The table lists the mean nearest-neighbour distance, ionisation energy, surface energy and electron affinity of 11 films with (11-20) faces, calculated with r2SCAN in the unnamed plane-wave code.

```
crystal             crystal structure   film  mean nearest-neighbour distance (Å)  ionisation energy (eV)  surface energy (J/m²)  electron affinity (eV)
BP(11-20)                    wurtzite  6.3 Å                                1.892                   5.875                  1.725                     4.3
MgZnO2(11-20)                    P3m1  8.2 Å                                1.920                   5.832                  1.349                     3.2
MgGaInO4(11-20)                   R3m  8.4 Å                                1.951                   6.179                  1.355                     3.8
CaSb2O6(11-20)                  P-31m  5.3 Å                                1.951                   7.201                  1.280                     4.3
ZnAl4As4Se(11-20)                 R3m  4.0 Å                                2.372                   5.888                  0.620                     3.5
Zn2Cd3Se2S3(11-20)                R3m  6.1 Å                                2.403                   6.035                  0.430                     3.8
Al3SbAs2(11-20)                  P3m1  6.2 Å                                2.476                   5.361                  0.764                     4.9
InHgPSe(11-20)                    R3m  8.4 Å                                2.510                   5.668                  0.412                     4.3
GaInSbAs(11-20)                   R3m  6.5 Å                                2.573                   4.989                  0.445                     4.6
In5Sb2P3(11-20)                   R3m  4.3 Å                                2.582                   5.340                  0.416                     3.6
NaBiS2(11-20)                    R-3m  8.1 Å                                2.619                   4.935                  0.411                     2.8
```

A larger mean nearest-neighbour distance tends to go with a lower surface energy. Compare MgGaInO4(11-20) with MgZnO2(11-20): MgGaInO4(11-20) has the larger mean nearest-neighbour distance (1.951 Å versus 1.920 Å) but the higher surface energy (1.355 J/m² versus 1.349 J/m²).